Using SIESTA at the WC level, we calculated the minimum direct gaps of 9 crystals of space group Amm2. The table summarizes the results. Prior relaxation of the structures used r2SCAN. Unlike the other columns, the mean atomic mass comes directly from the formula, not from the calculations.

```
crystal    mean atomic mass (u)  minimum direct gap (eV)
Zr2HfSiO8                  43.1                    3.558
Sr2HfTiO6                  49.8                    2.861
KHf2AlO6                   51.9                    3.000
SiPbO3                     56.7                    1.308
PbTiO3                     60.6                    2.364
KLaHf2O6                   63.1                    3.653
KHf2BiO6                   70.1                    3.837
TaSn2BiO6                  72.3                    2.300
TaPb2BiO6                  90.0                    1.943
```

KHf2BiO6 has the largest minimum direct gap in the table at 3.837 eV, while SiPbO3 has the smallest at 1.308 eV. No consistent trend connects the minimum direct gap with the mean atomic mass here. Averaged over the 5 crystals that contain hafnium, the minimum direct gap is 3.382 eV. The remaining crystals average 1.979 eV.